## Calculated distance to the site's neighbours and change in volume per atom of point defects in crystals that contain germanium

The calculations cover 9 point defects in crystals that contain germanium. They were run with PBEsol in VASP 6.6.1. The table collects the resulting distance to the site's neighbours and change in volume per atom.

```
crystal,crystal structure,defect,mean distance to neighbours (Å),change in volume (%)
MgGeO3,C2/m,16.7% In,2.0321,3.09
CaAg2GeO4,I-42m,"N-doped, cell of 32 atoms",1.8318,-1.21
Zn2GeSnO6,R3,"In-doped, cell of 40 atoms",2.0823,2.87
SiGeSn,Cm,"Sb-doped, cell of 24 atoms",2.6885,0.81
WGe2SnO8,Cmm2,"B-doped, cell of 24 atoms",2.0303,1.78
Zr3GeO8,Cmmm,"Cl-doped, cell of 24 atoms",2.4800,4.76
SiGe2Sn,P-4m2,12.5% Ga,2.4398,-1.57
SiGePbC,P3m1,"25% As, −2.4% biaxial strain in the (0001) plane",2.4672,3.11
Si3Ge3N8,R-3m,"S-doped, cell of 28 atoms",2.2231,4.95
```

The distance to the site's neighbours is largest for Sb-doped SiGeSn (2.6885 Å). It is smallest for N-doped CaAg2GeO4 (1.8318 Å). The distance to the site's neighbours and the change in volume per atom show no clear relation in this table. For SiGe2Sn with 12.5% Ga and SiGePbC with 25% As, the distance to the site's neighbours nearly matches, at 2.4398 Å and 2.4672 Å. The change in volume per atom clearly does not, at -1.57 % and 3.11 %.